Survey of sheets that contain tellurium with respect to electron affinity and minimum direct gap

The table below lists the electron affinity and minimum direct gap of 6 sheets that contain tellurium, calculated with PW91 in GPAW. The crystal structures used in these calculations had previously been relaxed with rev-vdW-DF2.

| crystal | form | electron affinity (eV) | minimum direct gap (eV) |
|---|---|---|---|
| SnBiSbTe4 | turned 180°, Te over a deeper Te | 4.08 | 0.54 |
| GeSnBi4Te8 | 2 layers | 4.10 | 0.63 |
| CdPTe3 | single layer | 4.40 | 0.72 |
| MoTe2 | single layer | 3.83 | 1.09 |
| WMoTe3Se | 2 layers | 3.59 | 1.12 |
| WTeS | 2 layers | 4.72 | 1.51 |

The minimum direct gap ranges from 0.54 eV for SnBiSbTe4 to 1.51 eV for WTeS. The minimum direct gap and the electron affinity do not appear to be related in any systematic way here.